# Defect formation energy and maximum atomic spin moment of point defects in crystals that contain silicon

Using PBEsol as implemented in Quantum ESPRESSO, we obtain the defect formation energy and maximum atomic spin moment of 8 point defects in crystals that contain silicon, shown in the table.

```
crystal,crystal structure,defect,defect formation energy (eV),max. spin moment of an atom (μB)
Li2MnSiO4,I-42m,"Si-on-Mn antisite, cell of 32 atoms",1.99,3.9
CoNi3Si8,Pm-3m,"Co-on-Si antisite, cell of 24 atoms",1.00,1.3
Ti2Pt2SiGe,R3m,"Ti-on-Pt antisite (next to 1 Ge, 3 Si and 4 Ti), cell of 24 atoms",4.82,1.0
TiSiO4,F-43m,"Ti vacancy, cell of 23 atoms",17.29,0.6
Si2GeN4,P2_1/m,"Si vacancy (site 2 of 2), cell of 27 atoms",11.86,0.6
SiO2,C2,"Si vacancy (site 1 of 2), cell of 35 atoms",5.26,0.4
Y2Si2O7,C2/m,"Y interstitial, cell of 34 atoms",3.81,0.1
SiGe6Sn5,P3m1,"Ge vacancy (site 4 of 6), cell of 35 atoms",1.09,0.0
```

The maximum atomic spin moment and the defect formation energy show no clear relation in this table. We treat the defects as neutral and take the pure elements as the reservoirs for exchanged atoms.